**Survey of lattice parameter c, elastic constant C11, Debye temperature and Poisson's ratio across crystals of the WC type**

Below are 9 crystals of the WC type. For each, the lattice parameter c, elastic constant C11, Debye temperature and Poisson's ratio were calculated with PBEsol, using VASP.

| crystal | c (Å) | C11 (GPa) | elastic Debye temperature (K) | Poisson's ratio |
|---|---|---|---|---|
| ZrSe | 3.60 | 189.9 | 408 | 0.247 |
| ZrTe | 3.86 | 144.6 | 329 | 0.251 |
| HfSe | 3.59 | 208.6 | 340 | 0.251 |
| NbC | 2.86 | 478.2 | 552 | 0.336 |
| CoPt | 4.20 | 425.2 | 367 | 0.314 |
| AlNi | 3.78 | 223.7 | 525 | 0.289 |
| ZrS | 3.43 | 230.0 | 511 | 0.245 |
| MoGe | 3.57 | 259.7 | 438 | 0.286 |
| MoSb | 3.58 | 204.8 | 361 | 0.282 |

A trend is visible. Crystals with a higher Debye temperature mostly show a higher elastic constant C11. Compare AlNi and CoPt. The Debye temperature of AlNi is higher, at 525 K against 367 K. Yet its elastic constant C11 is lower: 223.7 GPa against 425.2 GPa. At the top of the range lies NbC, with an elastic constant C11 of 478.2 GPa. At the bottom lies ZrTe, with 144.6 GPa.